## Sheets that contain oxygen, calculated electron affinity and band gap

GPAW 26.7.0 calculations with HSE06@PBE gave the electron affinity and band gap of the 7 sheets that contain oxygen set out in the table. The crystal structures had been relaxed beforehand with r2SCAN+rVV10.

```
crystal	form	electron affinity (eV)	band gap (eV)
GeO	5 layers	3.592	1.69
MgH2O2	4 layers	0.812	5.01
NbSn2BiO6	single layer	2.124	3.93
SnPHO3	2 layers	2.006	4.61
Hg2MoO4	single layer	4.128	3.53
B2O3	4 layers	1.870	6.84
CdH2O2	3 layers	2.049	3.51
```

For electron affinity, the extremes are Hg2MoO4 at 4.128 eV and MgH2O2 at 0.812 eV, the former being the largest and the latter the smallest in the set. Where the band gap is larger, the electron affinity is mostly smaller, though not in every case. Compare NbSn2BiO6 and CdH2O2. Although NbSn2BiO6 has the larger band gap (3.93 eV, with 3.51 eV for CdH2O2), its electron affinity is larger, at 2.124 eV against 2.049 eV. Nearly matching band gap values, 3.53 eV for Hg2MoO4 and 3.51 eV for CdH2O2, sit alongside a clear difference in electron affinity, 4.128 eV against 2.049 eV.